Crystals that contain carbon compared by minimum direct gaps

Listed below are 10 crystals that contain carbon together with their minimum direct gaps, as calculated in GPAW 26.7.0 at the r2SCAN+D3(BJ) level. The geometries used here come from an earlier relaxation with PBE. The mean atomic mass is simply read off from the formula of each crystal, not obtained from the calculations.

\begin{tabular}{lrr}
\hline
crystal & minimum direct gap (eV) & mean atomic mass (u) \\
\hline
Li3SiC2 (Imm2) & 1.50 & 12.2 \\
Li2CO3 (C2/c) & 5.89 & 12.3 \\
NaLiC2 (Imm2) & 3.84 & 13.5 \\
Si2CO6 (C222) & 6.73 & 18.2 \\
SiC (wurtzite) & 4.46 & 20.0 \\
Si5GeC6 (P3m1) & 3.55 & 23.8 \\
Al2CS (R-3m) & 1.22 & 24.5 \\
Si7SnC8 (P3m1) & 2.74 & 25.7 \\
Li3SnC2 (Imm2) & 0.97 & 27.3 \\
ZnSnSeC (I2\_12\_12\_1) & 0.40 & 68.8 \\
\hline
\end{tabular}

For the minimum direct gap, the extremes are Si2CO6 (6.73 eV) and ZnSnSeC (0.40 eV), the former being the largest and the latter the smallest. There is a tendency, rather than a strict rule, for a higher mean atomic mass to accompany a smaller minimum direct gap. Compare SiC with Li3SiC2. The mean atomic mass is 20.0 u for SiC and 12.2 u for Li3SiC2, so SiC has the higher mean atomic mass, but its minimum direct gap is larger: 4.46 eV against 1.50 eV.